## Crystals of three elements compared by formation energy and net spin moment per atom

For 8 crystals of three elements, the following table gives the formation energy and net spin moment per atom as calculated with PBE in VASP. Keep in mind that the mean atomic mass column is taken from the formula, not from the calculations.

```
crystal    structure  formation energy (eV/atom)  net moment per atom (μB)  mean atomic mass (u)
Lu5Fe2B7        Cmmm                       -0.13                      0.00                 75.87
Co5NiRu           Cm                        0.09                      1.23                 64.92
TiVB            Pnma                       -0.30                      0.00                 36.54
Sc3Co4Ge4       Immm                       -0.62                      0.00                 60.10
NiMo4P        P4/mcc                       -0.19                      0.00                 78.91
Y2Mn2In       P4/mbm                       -0.05                      1.03                 80.50
V4NiSn        P4/mcc                        0.20                      0.14                 63.53
Y4Fe13B4        Cmmm                       -0.01                      1.20                 53.56
```

On the whole, crystals with a larger net spin moment per atom also have a higher formation energy, though not every pair follows this. Y4Fe13B4 goes against this: its net spin moment per atom is larger than that of V4NiSn (1.20 μB against 0.14 μB), yet its formation energy is lower (-0.01 eV/atom against 0.20 eV/atom).